Listed here are 6 crystals that contain titanium with their volume per atom and net spin moment per atom, all calculated with PBE using SIESTA.

| crystal | structure | volume per atom (Å³) | net moment per atom (μB) |
|---|---|---|---|
| HfTi2NbO8 | C2/m | 11.6 | 0.05 |
| TiAl2GaSb4 | P-4m2 | 31.1 | 0.12 |
| TiTaO4 | P-4m2 | 10.5 | 0.15 |
| TiVO4 | P-42_1m | 10.3 | 0.17 |
| TiNb2VO8 | C222 | 12.5 | 0.21 |
| TiFeSb2O6 | Pmm2 | 13.8 | 0.41 |

Judged from this table, net spin moment per atom and volume per atom are not related in any obvious manner. The values of net spin moment per atom span the interval between HfTi2NbO8, with 0.05 μB, and TiFeSb2O6, with 0.41 μB.

As is usual for PBE, the volumes here are likely to be slightly too large, and the densities correspondingly slightly too low.